The table lists the formation energy, Young's modulus, elastic constant C11 and transverse speed of sound of 18 crystals that contain indium, all calculated with PET-OMat-S in UPET 0.3.1.

\begin{tabular}{lrrrrr}
\hline
crystal & structure & formation energy (eV/atom) & Young's modulus (GPa) & C11 (GPa) & transverse speed of sound (km/s) \\
\hline
Y2Sc2InN5 & R-3m & -1.4077 & 268.21 & 333 & 4.348 \\
Ga2InAs2P & I-4m2 & -0.2935 & 85.01 & 110 & 2.623 \\
La3InN & Pm-3m & -0.9132 & 100.47 & 122 & 2.467 \\
In2CdSiAs4 & I-42m & -0.1693 & 71.19 & 79 & 2.335 \\
ZnIn2S4 & P-42m & -0.6413 & 55.82 & 60 & 2.326 \\
ThIn4C4 & I4/m & 0.7307 & 108.67 & 180 & 2.228 \\
In2Co3Te2 & R-3m & 0.0264 & 100.62 & 128 & 2.205 \\
InCuPd2 & I4/mmm & -0.4123 & 124.61 & 181 & 2.114 \\
Al2In3Sb4As & R3m & -0.1206 & 54.84 & 74 & 2.087 \\
In2Ni & antifluorite & -0.1309 & 79.79 & 121 & 1.954 \\
GaIn3Sb4 & R3m & -0.1057 & 46.91 & 66 & 1.839 \\
In4NiAu & P4/mmm & -0.1920 & 69.99 & 95 & 1.740 \\
La3InB & Pm-3m & -0.1760 & 46.18 & 64 & 1.715 \\
InCu2Sn & P-6m2 & -0.0066 & 57.21 & 91 & 1.638 \\
LaInRh2Bi & I4mm & -0.4402 & 48.69 & 90 & 1.360 \\
InAuPdSb & P3m1 & -0.3160 & 48.57 & 88 & 1.311 \\
InPd4Bi & P-6m2 & -0.3413 & 52.08 & 164 & 1.261 \\
In3CuAu2Sn6 & P-3m1 & -0.0311 & 22.86 & 48 & 1.039 \\
\hline
\end{tabular}

On the whole, the crystals with the higher Young's modulus also have the higher elastic constant C11. Compare In2CdSiAs4 and InPd4Bi. The Young's modulus of In2CdSiAs4 is higher, 71.19 GPa against 52.08 GPa, but its elastic constant C11 is lower: 79 GPa against 164 GPa. Compare also ZnIn2S4 and InAuPdSb: the Young's modulus is 55.82 GPa for ZnIn2S4 and 48.57 GPa for InAuPdSb, so ZnIn2S4 has the higher Young's modulus. The elastic constant C11, however, is lower for ZnIn2S4 (60 GPa) than for InAuPdSb (88 GPa). The elastic constant C11 is highest for Y2Sc2InN5 and lowest for In3CuAu2Sn6: 333 GPa against 48 GPa.